Films with (11-20) faces that contain phosphorus: calculated band gap, mean nearest-neighbour distance and electron affinity

The table lists the band gap, mean nearest-neighbour distance and electron affinity of 12 films with (11-20) faces that contain phosphorus, as calculated with r2SCAN in VASP 6.6.1.

| crystal | crystal structure | film | band gap (eV) | mean nearest-neighbour distance (Å) | electron affinity (eV) |
|---|---|---|---|---|---|
| AlP(11-20) | wurtzite | 15.4 Å | 2.245 | 2.340 | 3.7 |
| GaAlP2(11-20) | P3m1 | 9.6 Å | 1.997 | 2.330 | 3.9 |
| GaBP2(11-20) | R3m | 3.5 Å | 1.818 | 1.975 | 4.1 |
| Ga2SbP(11-20) | P3m1 | 4.1 Å | 1.752 | 2.368 | 3.8 |
| ZnIn4P4S(11-20) | R3m | 8.2 Å | 1.617 | 2.451 | 3.9 |
| GaP(11-20) | wurtzite | 5.7 Å | 1.381 | 2.324 | 4.5 |
| AlGaAsP(11-20) | P3m1 | 5.9 Å | 1.316 | 2.364 | 4.4 |
| In5As4P(11-20) | R3m | 8.6 Å | 1.241 | 2.598 | 4.0 |
| Ga2PN(11-20) | R3m | 5.3 Å | 0.953 | 2.009 | 4.4 |
| In2SbP(11-20) | P3m1 | 6.7 Å | 0.938 | 2.608 | 4.3 |
| B3AsP2(11-20) | P3m1 | 6.5 Å | 0.843 | 1.931 | 5.0 |
| Ga2In3As3P2(11-20) | R3m | 6.2 Å | 0.745 | 2.476 | 4.6 |

A tendency is seen for the electron affinity to fall as the band gap rises: a larger band gap mostly goes with a smaller electron affinity. One exception is given by GaP(11-20), whose band gap (1.381 eV) is larger than that of In2SbP(11-20) (0.938 eV) while its electron affinity (4.5 eV) is larger than that of In2SbP(11-20) (4.3 eV).

The band gap ranges from 0.745 eV for Ga2In3As3P2(11-20) to 2.245 eV for AlP(11-20). Among the crystals, 3 contain aluminium. Their mean band gap is 1.853 eV, against 1.254 eV for the remainder.